SevenNet 0.13.0 calculations with SevenNet-l3i5 supplied the density and volume per atom of the 16 crystals that contain molybdenum tabulated below. Unlike the other columns, the mean atomic mass requires no calculation beyond the formula.

\begin{tabular}{lrrrr}
\hline
crystal & structure & density (g/cm³) & mean atomic mass (u) & volume per atom (Å³) \\
\hline
TaNbMo & I4mm & 11.715 & 123.27 & 17.472 \\
TaWMoAs3 & Amm2 & 11.199 & 114.25 & 16.940 \\
TaMo3As4 & Fmm2 & 9.549 & 96.06 & 16.704 \\
TiMo3 & Cmmm & 8.706 & 83.93 & 16.008 \\
TaAlWMo & F-43m & 12.677 & 121.93 & 15.971 \\
TaWMoP3 & P3m1 & 10.123 & 92.28 & 15.136 \\
W3MoO12 & Pmm2 & 6.006 & 52.47 & 14.505 \\
WMo2TeO12 & I4mm & 5.036 & 43.46 & 14.329 \\
TiTaMoSi6 & P2 & 6.437 & 54.81 & 14.139 \\
Ni3Pt2MoSi6 & P4mm & 8.682 & 69.22 & 13.240 \\
Hf2NbMoN4 & I-4m2 & 11.021 & 75.23 & 11.336 \\
RuMo3CN3 & P3m1 & 8.777 & 55.37 & 10.476 \\
W6MoN7 & Cm & 14.778 & 92.65 & 10.410 \\
CrMoC2 & R-3m & 7.461 & 42.99 & 9.569 \\
VMoN2 & P-6m2 & 7.793 & 43.73 & 9.318 \\
Cr3WMo2N6 & Cm & 9.199 & 51.31 & 9.263 \\
\hline
\end{tabular}

The volume per atom ranges from 9.263 Å³ for Cr3WMo2N6 to 17.472 Å³ for TaNbMo. Crystals with a higher mean atomic mass tend to have a larger volume per atom as well. W6MoN7 runs against this tendency: its mean atomic mass of 92.65 u is higher than that of W3MoO12 (52.47 u), yet its volume per atom, 10.410 Å³, is smaller than the 14.505 Å³ of W3MoO12. Split by whether they contain nitrogen, the crystals give mean volumes per atom of 10.161 Å³ for the 5 that do and 14.910 Å³ for the others. Close in mean atomic mass at 92.28 u and 92.65 u, TaWMoP3 and W6MoN7 stand well apart in volume per atom, at 15.136 Å³ and 10.410 Å³.